Density of states near the Fermi level and work function of films that contain platinum

The table below lists 14 films that contain platinum with their density of states near the Fermi level and work function, all calculated with r2SCAN in VASP. The crystal structures used here had been relaxed beforehand with PBE.

```
crystal	crystal structure	film	DOS within 0.2 eV of the Fermi level (states/eV per atom)	work function (eV)
PdPt(11-20)	R-3m	5.6 Å	1.79	5.3
VPt2(110)	Immm	8.9 Å	1.13	5.2
Ni4Pt3(100)	C2/m	16.0 Å	0.80	5.1
Pt4SiGe(010)	C2/m	6.0 Å	0.32	5.0
Ni2PtGe3(010)	–	10 Å, Pt at the surface	0.33	5.0
ScPt3(111)	Cu3Au type	6.9 Å	0.88	4.9
TiPtSi2(010)	Pmc2_1	4.7 Å	0.63	4.8
PdPtSi2(001)	P2_1/m	18.2 Å	0.34	4.8
Ni2PtSi6(11-20)	P-3m1	7.9 Å	0.24	4.7
NiCu2Pt(010)	C2/m	4.0 Å	1.40	4.7
NbAl3Pt2(110)	Pmc2_1	7.4 Å	0.47	4.6
PtSn4(001)	Ccce	6.5 Å	0.48	4.3
Pt3PbSb2(10-10)	–	11 Å, Pb at the surface	0.45	3.9
BaPtSb(11-20)	P-6m2	6.9 Å	0.97	3.4
```

PdPt(11-20) has the highest density of states near the Fermi level of the table, 1.79 states/eV per atom. At the other end is Ni2PtSi6(11-20), with 0.24 states/eV per atom. For this set of crystals, the density of states near the Fermi level and the work function vary without any clear link between them. The 4 crystals that contain silicon have a mean density of states near the Fermi level of 0.38 states/eV per atom, while the others have a mean of 0.87 states/eV per atom.